**Lattice parameter b, lattice parameter a, density and maximum atomic spin moment for a set of crystals of space group Cmcm**

We calculated the lattice parameter b, lattice parameter a, density and maximum atomic spin moment of 6 crystals of space group Cmcm with r2SCAN. The runs were done in GPAW. The table shows the results.

```
crystal	b (Å)	a (Å)	density (g/cm³)	max. spin moment of an atom (μB)
Fe3NiB2	7.277	7.1231	7.57	2.574
VFeO4	8.261	5.6287	3.97	4.095
TaFeO4	8.669	5.8143	6.39	4.127
MnSO4	8.083	5.2984	3.43	4.497
MnSeO4	8.363	5.5818	4.13	4.455
MnCu2Sn	9.682	5.6942	8.29	3.811
```

The maximum atomic spin moment is largest for MnSO4 (4.497 μB) and smallest for Fe3NiB2 (2.574 μB). The maximum atomic spin moment and the lattice parameter a tend to move in opposite directions. A larger maximum atomic spin moment mostly goes with a smaller lattice parameter a. One exception is TaFeO4. It has a larger maximum atomic spin moment than VFeO4 (4.127 μB against 4.095 μB), but a larger lattice parameter a (5.8143 Å against 5.6287 Å). Among the crystals, 3 contain manganese. On average, their maximum atomic spin moment is 4.254 μB. The remaining crystals average 3.599 μB.